These are calculated values, not measured ones: volumes per atom for 11 crystals of space group Imma, computed with PET-OMat-S using UPET 0.3.1. The mean atomic mass follows from the formula alone and was not computed.

| crystal | volume per atom (Å³) | mean atomic mass (u) |
|---|---|---|
| LiMg2O4 | 10.1 | 17.08 |
| MnMoN | 11.0 | 54.97 |
| MgMnPtO4 | 12.0 | 48.33 |
| Si4C | 15.9 | 24.87 |
| ScFePd | 16.0 | 69.07 |
| ZnSnO2 | 18.8 | 54.02 |
| MgZnSe2 | 20.2 | 61.91 |
| CaZn2 | 21.3 | 56.95 |
| CaGa2 | 21.6 | 59.84 |
| WSnS4 | 23.7 | 71.80 |
| LiBiI4 | 40.8 | 120.59 |

There is a tendency for the mean atomic mass to be higher where the volume per atom is larger. CaZn2 has a larger volume per atom than ScFePd (21.3 Å³ vs. 16.0 Å³), yet the mean atomic mass of CaZn2 is lower: 56.95 u vs. 69.07 u. A close match in volume per atom does not mean a close mean atomic mass. Si4C and ScFePd have 15.9 Å³ and 16.0 Å³, but 24.87 u and 69.07 u.